Volume per atom, effective electron mass and minimum direct gap of crystals of space group R3m

The following table contains calculated values of volume per atom, effective electron mass and minimum direct gap for 11 crystals of space group R3m. The calculations were carried out in GPAW with PBEsol.

```
crystal   volume per atom (Å³)  electron mass (mₑ)  minimum direct gap (eV)
ZnCdSe2                 25.090               0.067                      0.6
AlGaSbAs                25.761               0.081                      0.4
ZrGe2N4                 11.303               0.155                      1.0
InBN2                   10.365               0.174                      0.8
MgPbSeS                 22.861               0.267                      1.0
HfSi2N4                 10.168               0.320                      2.3
AlBP2                   15.869               0.322                      1.4
Ca3AsPO8                12.003               0.506                      4.4
NaAsCO                  30.186               0.636                      3.0
KCNO                    19.569               0.669                      4.7
VInC2                   13.626               0.724                      1.2
```

From these values, no clear connection between volume per atom and minimum direct gap can be drawn.